## A comparison of mean nearest-neighbour distance and minimum direct gap in crystals that contain aluminium

This section looks at 18 crystals that contain aluminium. For each of them, the mean nearest-neighbour distance and minimum direct gap were calculated with revPBE, using Quantum ESPRESSO 7.5.

| crystal | structure | mean nearest-neighbour distance (Å) | minimum direct gap (eV) |
|---|---|---|---|
| AlN | wurtzite | 1.909 | 4.001 |
| Al5InN6 | R32 | 1.926 | 2.117 |
| GaAlN2 | P3m1 | 1.930 | 2.675 |
| ScAl5N6 | R32 | 1.937 | 2.775 |
| ScAl2N3 | P3m1 | 1.943 | 3.119 |
| ZnAl2O4 | spinel | 1.950 | 3.851 |
| ScAl2GaN4 | P-42m | 1.960 | 3.205 |
| YAl2N3 | P3m1 | 1.966 | 2.639 |
| Al2GaInN4 | P-42m | 1.967 | 1.752 |
| YAl2GaN4 | P-42m | 1.994 | 2.382 |
| CdAl2O4 | spinel | 1.997 | 2.674 |
| AlN | rock salt | 2.035 | 5.418 |
| TaAlGe2O6 | P4/mmm | 2.038 | 1.441 |
| Ca2TaAlO6 | P4/mmm | 2.061 | 2.452 |
| TaAlSn2O6 | P4/mmm | 2.094 | 1.349 |
| Al3SbAsP | P3m1 | 2.479 | 0.584 |
| ZnAl2Se4 | spinel | 2.534 | 1.402 |
| AlSb | wurtzite | 2.704 | 0.957 |

Of the crystals in the table, AlSb has the largest mean nearest-neighbour distance, at 2.704 Å, and AlN (wurtzite) has the smallest mean nearest-neighbour distance, at 1.909 Å. When the crystals are compared, those with a larger mean nearest-neighbour distance usually show a smaller minimum direct gap, though there may be exceptions. AlN (rock salt) departs from this tendency: its mean nearest-neighbour distance is larger than that of Al5InN6 (2.035 Å against 1.926 Å), yet its minimum direct gap is larger (5.418 eV against 2.117 eV). With 2.035 Å and 2.038 Å, AlN (rock salt) and TaAlGe2O6 are very close in mean nearest-neighbour distance. Their minimum direct gap, however, is 5.418 eV for AlN (rock salt) and 1.441 eV for TaAlGe2O6.